### Calculated maximum shift of a host atom, outward shift of the neighbours and defect formation energy of point defects in crystals that contain hafnium

For 17 point defects in crystals that contain hafnium, the maximum shift of a host atom, outward shift of the neighbours and defect formation energy were calculated with MACE-MPA-0, using MACE, and the results are collected in the following table.

| crystal | crystal structure | defect | max. shift of a host atom (Å) | mean outward shift of neighbours (Å) | defect formation energy (eV) |
|---|---|---|---|---|---|
| Ba3Zr2HfO9 | Cmmm | Hf-on-Zr antisite, cell of 30 atoms | 0.022 | 0.0 | -0.7 |
| ZrHfCN | R3m | Hf-on-Zr antisite, cell of 28 atoms | 0.025 | 0.0 | -0.2 |
| HfCo4Mo | F-43m | Co-on-Mo antisite, cell of 24 atoms | 0.137 | 0.0 | -0.1 |
| ZrHfN2 | P4/nmm | Zr-on-Hf antisite, cell of 32 atoms | 0.068 | 0.0 | 0.1 |
| ZrHfC2 | R-3m | C vacancy, cell of 27 atoms | 0.110 | 0.1 | 1.1 |
| HfTiCN | I-4m2 | C vacancy (next to 2 Hf and 4 Ti), cell of 31 atoms | 0.105 | 0.1 | 1.4 |
| Hf2CN | R-3m | C-on-N antisite, cell of 28 atoms | 0.012 | 0.0 | 1.5 |
| Hf | fcc | Hf vacancy, cell of 26 atoms | 0.041 | 0.0 | 2.2 |
| HfMoCN | P-6 | Mo-on-Hf antisite (3-fold site), cell of 36 atoms | 0.150 | -0.1 | 2.2 |
| Hf2CO | R-3m | Hf vacancy, cell of 27 atoms | 0.170 | 0.1 | 2.5 |
| HfTi3CN3 | P4/mmm | Ti vacancy (next to 6 N), cell of 31 atoms | 0.108 | 0.1 | 3.4 |
| HfTaCN | Cm | Ta vacancy (site 2 of 3), cell of 23 atoms | 0.129 | 0.1 | 4.2 |
| Ba2ZrHfO6 | P4/mmm | O vacancy (next to 2 Hf), cell of 29 atoms | 0.117 | 0.1 | 6.4 |
| ZrHf3C4 | Cmmm | Zr vacancy, cell of 31 atoms | 0.097 | 0.1 | 7.8 |
| HfSi3O8 | C2 | Si vacancy (site 2 of 2), cell of 23 atoms | 1.355 | -0.1 | 13.1 |
| ZrHf2TiO8 | Pm | Hf vacancy (site 2 of 2), cell of 23 atoms | 1.679 | 0.1 | 13.3 |
| HfTi3O8 | Cmmm | Ti vacancy (site 2 of 2), cell of 23 atoms | 0.207 | 0.2 | 14.3 |

If the crystals are compared pairwise, the one with the higher defect formation energy mostly also has the larger maximum shift of a host atom. Exceptions do occur. For the Zr vacancy in ZrHf3C4, a defect formation energy of 7.8 eV is found together with a maximum shift of a host atom of 0.097 Å, and for the Co-on-Mo antisite in HfCo4Mo, a defect formation energy of -0.1 eV together with a maximum shift of a host atom of 0.137 Å. Thus the Zr vacancy in ZrHf3C4 has the higher defect formation energy, but its maximum shift of a host atom is smaller. A mean maximum shift of a host atom of 0.592 Å is obtained for the 6 crystals that contain oxygen, and one of 0.089 Å for the rest.

Each defect is neutral, and its energy is calculated for atoms exchanged with the pure elements.